Computed change in volume per atom, distance to the site's neighbours and density of states near the Fermi level, point defects in crystals that contain nitrogen

This table gives calculated change in volume per atom, distance to the site's neighbours and density of states near the Fermi level of 18 point defects in crystals that contain nitrogen. The calculations were done with r2SCAN in VASP.

| crystal | crystal structure | defect | change in volume (%) | mean distance to neighbours (Å) | DOS within 0.4 eV of the Fermi level (states/eV per atom) |
|---|---|---|---|---|---|
| Al5GaAs3N3 | P3m1 | Te-doped, cell of 48 atoms | 1.7 | 2.589 | 0.070 |
| ScTiN2 | P4/mmm | Al-doped, cell of 32 atoms | -1.8 | 2.080 | 0.279 |
| ZrNbN2 | Pmma | 25% O | 0.5 | 2.294 | 0.299 |
| TiTa2Nb3N6 | P3m1 | 4.17% Cl | 1.8 | 2.345 | 0.214 |
| Ti7C2N5 | C2/m | 10% P | 4.3 | 2.317 | 0.377 |
| TiNb3C2N2 | P3m1 | 16.7% Hf | 1.2 | 2.294 | 0.496 |
| ZrHfN2 | P-6m2 | 5.56% C | 0.4 | 2.275 | 0.243 |
| Ti3Mo3C2N4 | P3m1 | 25% O | -0.1 | 2.184 | 0.491 |
| Hf3TaNb2N6 | P3m1 | 16.7% S | 7.6 | 2.582 | 0.313 |
| ZrTiN2 | C2/m | 25% Nb | -1.5 | 2.245 | 0.379 |
| Zr2Ti2C3N | R3m | 25% Nb | 1.0 | 2.254 | 0.232 |
| TiN | rock salt | 6.25% Nb | 0.9 | 2.170 | 0.399 |
| NbVN2 | P-6m2 | 25% Ta | 0.0 | 2.197 | 0.168 |
| TiWCN | P3m1 | 25% Ta | 1.2 | 2.194 | 0.263 |
| W3Mo5N8 | P-6m2 | 4.17% S | 1.8 | 2.320 | 0.400 |
| Zr6CN5 | P2/m | P-doped, cell of 24 atoms | 4.3 | 2.466 | 0.304 |
| V2CN | P4/mmm | 25% B | 1.0 | 2.128 | 0.591 |
| TaMoCN | P-6m2 | 25% B | 1.2 | 2.283 | 0.508 |

At 7.6 %, the change in volume per atom of Hf3TaNb2N6 with 16.7% S is the largest in the table. At -1.8 %, that of Al-doped ScTiN2 is the smallest. A larger change in volume per atom tends to come with a larger distance to the site's neighbours. Compare TiWCN with 25% Ta and ZrNbN2 with 25% O. With 1.2 %, the change in volume per atom of TiWCN with 25% Ta is larger than the 0.5 % of ZrNbN2 with 25% O, yet its distance to the site's neighbours, 2.194 Å, is smaller than 2.294 Å. V2CN with 25% B and ZrTiN2 with 25% Nb also run against the trend. The change in volume per atom of V2CN with 25% B is larger (1.0 % against -1.5 %), but the distance to the site's neighbours of V2CN with 25% B, 2.128 Å, is smaller than the 2.245 Å found for ZrTiN2 with 25% Nb. The mean change in volume per atom is 3.5 % among the 3 crystals that contain tantalum and 1.0 % among the others.